Calculations with r2SCAN+D4 in the unnamed plane-wave code gave the ionisation energy, electron affinity and minimum direct gap of the 8 films with (11-20) faces listed here.

| crystal | crystal structure | film | ionisation energy (eV) | electron affinity (eV) | minimum direct gap (eV) |
|---|---|---|---|---|---|
| CaCu2S2(11-20) | P-3m1 | 15.4 Å | 4.003 | 2.404 | 1.60 |
| GaCuO2(11-20) | R-3m | 5.9 Å | 4.808 | 3.789 | 1.02 |
| GaSb(11-20) | wurtzite | 10.8 Å | 4.899 | 3.793 | 1.33 |
| Ga2PN(11-20) | P3m1 | 3.5 Å | 5.735 | 3.090 | 2.65 |
| AlN(11-20) | wurtzite | 7.8 Å | 5.818 | 2.489 | 3.33 |
| MgO(11-20) | wurtzite | 13.2 Å | 5.856 | 2.016 | 3.84 |
| Zn2Cd2SeS3(11-20) | R3m | 10.0 Å | 6.098 | 3.954 | 2.14 |
| LaAlO3(11-20) | R-3c | 8.0 Å | 6.378 | 2.055 | 4.40 |

The table showed a tendency for crystals of larger minimum direct gap to have a smaller electron affinity. The tendency did not hold for Ga2PN(11-20) and CaCu2S2(11-20). With a larger minimum direct gap (2.65 eV against 1.60 eV), Ga2PN(11-20) nevertheless had the larger electron affinity of the two (3.090 eV against 2.404 eV). The electron affinity ranged from 2.016 eV for MgO(11-20) to 3.954 eV for Zn2Cd2SeS3(11-20).